**Crystals that contain tellurium, calculated band gap and net spin moment per atom**

The table lists 7 crystals that contain tellurium with their band gap and net spin moment per atom, calculated with PBEsol in CP2K. Prior to these calculations, all structures had been relaxed with r2SCAN.

```
crystal,structure,band gap (eV),net moment per atom (μB)
Sr2NiTeO6,I4/m,0.311,0.20
CuPb2TeO6,I4/m,0.886,0.10
V4GaTe8,F-43m,0.000,0.52
Sr2CuTeO6,I4/m,0.834,0.10
Mn4GeTe5,R-3m,0.000,1.95
CrTe,NiAs type,0.000,1.98
VTeO4,P2_1/c,0.307,0.17
```

- Mean net spin moment per atom: 0.14 μB for the 4 crystals that contain oxygen, 1.48 μB for all others.
- The net spin moment per atom and the band gap tend to move in opposite directions.
- An exception is Sr2NiTeO6: its net spin moment per atom is larger than that of VTeO4 (0.20 μB against 0.17 μB), yet its band gap is larger (0.311 eV against 0.307 eV).